### Values of density of states near the Fermi level and defect formation energy calculated for point defects in crystals that contain niobium

Calculations with r2SCAN, carried out in VASP, provided the density of states near the Fermi level and defect formation energy of the 17 point defects in crystals that contain niobium given in the table.

\begin{tabular}{lrrrr}
\hline
crystal & crystal structure & defect & DOS within 0.4 eV of the Fermi level (states/eV per atom) & defect formation energy (eV) \\
\hline
TiNbB2 & Amm2 & B vacancy (site 2 of 2), cell of 27 atoms & 0.42 & 3.5 \\
NbW2S6 & – & S vacancy (next to 2 Nb and 1 W), sheet, cell of 26 atoms & 0.39 & 3.1 \\
Hf3NbC4 & R-3m & Nb-on-Hf antisite (site 1 of 2), cell of 32 atoms & 0.22 & 0.9 \\
TiNbAlC & P-3m1 & Nb vacancy, cell of 31 atoms & 0.39 & 4.3 \\
NbPbO3 & cubic perovskite & Nb vacancy, cell of 39 atoms & 0.25 & 1.5 \\
TaNb2VO8 & Cmm2 & O vacancy (site 4 of 4), cell of 23 atoms & 0.34 & 6.6 \\
Nb3Ir & Pm-3n & Ir-on-Nb antisite, cell of 32 atoms & 0.71 & 2.0 \\
TaNbP2 & Imm2 & Nb-on-Ta antisite, cell of 32 atoms & 0.24 & -0.2 \\
Ta2Nb3N5 & P-6m2 & Nb-on-Ta antisite, cell of 40 atoms & 0.08 & -0.1 \\
NbPS & Immm & S-on-Nb antisite, cell of 30 atoms & 0.33 & 4.7 \\
Sr2TiNbO6 & P4/mmm & O vacancy (next to 1 Nb and 1 Ti), cell of 29 atoms & 0.29 & 6.7 \\
Nb6AlGa & Pm-3 & Nb vacancy, cell of 31 atoms & 1.06 & 2.1 \\
ZrNbCN & R3m & Nb vacancy, cell of 27 atoms & 0.25 & 3.4 \\
Nb4P3C & P3m1 & Nb vacancy (site 7 of 8), cell of 47 atoms & 0.42 & 1.5 \\
Ta5NbN6 & Pm & C interstitial, cell of 25 atoms & 0.15 & 3.1 \\
Nb6BC3 & Amm2 & C vacancy (next to 1 B), cell of 29 atoms & 0.38 & 1.2 \\
TaNb4Mo5 & P4/mmm & Nb-on-Ta antisite, cell of 40 atoms & 0.70 & 0.1 \\
\hline
\end{tabular}

A systematic dependence of the defect formation energy on the density of states near the Fermi level cannot be identified from these data. A mean defect formation energy of 4.9 eV is obtained for the 3 crystals that contain oxygen, compared with 2.1 eV for the rest. The defect formation energy is highest for the O vacancy in Sr2TiNbO6 (6.7 eV) and lowest for the Nb-on-Ta antisite in TaNbP2 (−0.2 eV).

Only neutral defects were considered, with energies referenced to the pure elements as the source and sink of atoms.